Results for band gaps of crystals of space group P2

Below, 15 crystals of space group P2 are listed together with their band gaps, which were obtained from r2SCAN calculations in the unnamed plane-wave code. Before the values were calculated, the structures were relaxed with PBEsol. The mean atomic mass is included for reference and follows from the formula rather than from the calculations.

| crystal | mean atomic mass (u) | band gap (eV) |
|---|---|---|
| Na6WSiO8 | 29.87 | 3.43 |
| TiSi3Sn2O12 | 31.20 | 4.04 |
| Na6WGeO8 | 32.65 | 3.49 |
| SnSiO4 | 35.13 | 2.84 |
| Na6WSnO8 | 35.53 | 3.05 |
| HfTi2VO8 | 37.76 | 0.26 |
| Na6WPbO8 | 41.06 | 2.25 |
| HfSiSnO6 | 46.81 | 4.06 |
| HfMn3Fe3SiGe5 | 69.39 | 0.00 |
| NiCu2Ag | 73.41 | 0.00 |
| Zn2TeSe | 84.33 | 1.06 |
| GaSn2 | 102.38 | 0.00 |
| InSn2 | 117.41 | 0.00 |
| Sn2Sb | 119.73 | 0.00 |
| Sn2Pb | 148.21 | 0.00 |

Crystals with a larger band gap tend to have a lower mean atomic mass. This tendency is not followed by HfSiSnO6 and SnSiO4. Although HfSiSnO6 has the larger band gap (4.06 eV, compared with 2.84 eV for SnSiO4), its mean atomic mass of 46.81 u is higher than the 35.13 u of SnSiO4. Zn2TeSe and HfMn3Fe3SiGe5 also depart from the tendency. Although a larger band gap is obtained for Zn2TeSe (1.06 eV, compared with 0.00 eV for HfMn3Fe3SiGe5), its mean atomic mass of 84.33 u is higher than the 69.39 u found for HfMn3Fe3SiGe5.